Listed here are 7 crystals of two elements together with their band gaps. The calculations used r2SCANh as implemented in VASP 6.6.1. Mean atomic masses come straight from the formulas, not from the calculations.

| crystal | mean atomic mass (u) | band gap (eV) |
|---|---|---|
| SrO (rock salt) | 52 | 4.6 |
| SiS2 (Ibam) | 31 | 3.9 |
| Na2S (antifluorite) | 26 | 3.7 |
| BeSe (zinc blende) | 44 | 3.7 |
| SrO (zinc blende) | 52 | 3.6 |
| CaSe (rock salt) | 60 | 3.1 |
| HfS2 (CdI2 type) | 81 | 1.9 |

Crystals with a higher mean atomic mass mostly have a smaller band gap. Compare SrO (rock salt) with Na2S. SrO (rock salt) has the higher mean atomic mass, 52 u against 26 u, and still its band gap of 4.6 eV is larger than the 3.7 eV of Na2S. At the top of the range in band gap stands SrO (rock salt) with 4.6 eV. At the bottom stands HfS2 with 1.9 eV.